Calculated volume per atom, lattice parameter c and Young's modulus for crystals of space group C222 that contain antimony

The following table gives the volume per atom, lattice parameter c and Young's modulus of 6 crystals of space group C222 that contain antimony. The values are results of PET-OMAD-S calculations carried out in UPET 0.3.1.

| crystal | volume per atom (Å³) | c (Å) | Young's modulus (GPa) |
|---|---|---|---|
| AlGa2In3Sb6 | 31.585 | 6.3511 | 59.12 |
| AlGa2In2Sb5 | 30.987 | 6.2664 | 59.17 |
| In3SbP2 | 28.175 | 6.1084 | 66.05 |
| In6SbAsP4 | 27.249 | 6.0141 | 68.15 |
| Al6SbAsP4 | 22.118 | 5.6126 | 95.54 |
| Ga6SbAsP4 | 21.767 | 5.5799 | 101.55 |

Without exception, a crystal that ranks higher in lattice parameter c ranks lower in Young's modulus. The largest lattice parameter c belongs to AlGa2In3Sb6 (6.3511 Å) and the smallest to Ga6SbAsP4 (5.5799 Å).